**Mean nearest-neighbour distance and surface energy across films with (110) faces that contain antimony**

This entry covers 11 films with (110) faces that contain antimony. Their mean nearest-neighbour distance and surface energy come from PET-OMat-S calculations run in UPET.

| crystal | crystal structure | film | mean nearest-neighbour distance (Å) | surface energy (J/m²) |
|---|---|---|---|---|
| Mg2SbN3(110) | Cmc2_1 | 5.1 Å | 1.99 | 1.51 |
| NbFeSb(110) | half-Heusler | 10.4 Å | 2.50 | 1.72 |
| MnNi2Sb(110) | Heusler | 6.3 Å | 2.55 | 0.97 |
| FeSb2(110) | Pnnm | 8.6 Å | 2.56 | 0.87 |
| AlInSbAs(110) | P222_1 | 8.8 Å | 2.58 | 0.43 |
| MnSb4(110) | C2/m | 11.8 Å | 2.64 | 0.64 |
| AlSb(110) | zinc blende | 11.0 Å | 2.68 | 0.55 |
| ZnSnSb2(110) | I-42d | 4.4 Å | 2.71 | 0.38 |
| CdAuSb(110) | half-Heusler | 9.4 Å | 2.83 | 0.24 |
| GeSnSb2(110) | I-42d | 11.5 Å | 2.86 | 0.25 |
| HoSb(110) | rock salt | 4.3 Å | 2.97 | 0.87 |

Looking at the surface energy, CdAuSb(110) is at the low end of the table with 0.24 J/m² and NbFeSb(110) at the high end with 1.72 J/m². In general, where the surface energy is higher, the mean nearest-neighbour distance is smaller, with some exceptions. HoSb(110) and AlInSbAs(110) go against this: HoSb(110) has a surface energy of 0.87 J/m² and AlInSbAs(110) one of 0.43 J/m², but the mean nearest-neighbour distance is 2.97 Å for HoSb(110) and 2.58 Å for AlInSbAs(110), so that of HoSb(110) is larger.